### Table of volume per atom, density, minimum direct gap and formation energy: crystals of space group P3m1

The volume per atom, density, minimum direct gap and formation energy of 14 crystals of space group P3m1 were computed with SIESTA 5.4.2, using LDA, and are shown in the following table.

| crystal | volume per atom (Å³) | density (g/cm³) | minimum direct gap (eV) | formation energy (eV/atom) |
|---|---|---|---|---|
| MgBeO2 | 9.2 | 2.9 | 4.65 | −2.8350 |
| Y3Al2InN6 | 14.7 | 4.9 | 1.42 | −1.4818 |
| MgZnS2 | 20.7 | 3.1 | 2.57 | −1.1916 |
| ZrSnSe2S2 | 23.2 | 5.2 | 1.15 | −1.0247 |
| MgCd2S3 | 23.6 | 4.0 | 1.64 | −0.9685 |
| Mo4Se5S3 | 18.5 | 6.5 | 1.06 | −0.9124 |
| MgCd2SeS2 | 24.6 | 4.4 | 1.50 | −0.9050 |
| ScGe2SbSe5 | 23.0 | 5.7 | 0.65 | −0.6841 |
| Zn4TeSe2S | 22.7 | 5.3 | 0.39 | −0.5268 |
| Zn6TeSe5 | 22.5 | 5.6 | 0.62 | −0.5148 |
| WMo3Te7Se | 23.5 | 8.5 | 0.69 | −0.2522 |
| Cd4Pb2Te3Se3 | 32.9 | 6.2 | 0.49 | −0.2471 |
| ScGaSb2 | 31.1 | 4.8 | 0.78 | −0.1948 |
| Zn3Pb3Te5Se | 33.6 | 6.3 | 0.64 | −0.1778 |

If one sorts the crystals by formation energy, the volume per atom mostly increases along with it: a higher formation energy tends to come with a larger volume per atom. Compare Zn6TeSe5 with MgCd2S3. The formation energy of Zn6TeSe5 is higher (−0.5148 eV/atom against −0.9685 eV/atom), while its volume per atom is smaller (22.5 Å³ against 23.6 Å³), contrary to the tendency. If we separate the 5 crystals that contain tellurium from the rest, their mean volume per atom is 27.0 Å³, against 21.0 Å³ for the rest. Of the crystals in the table, Zn3Pb3Te5Se has the largest volume per atom (33.6 Å³) and MgBeO2 the smallest (9.2 Å³). As a rule, LDA underestimates volumes slightly compared with measurement, so the densities it gives are slightly too high.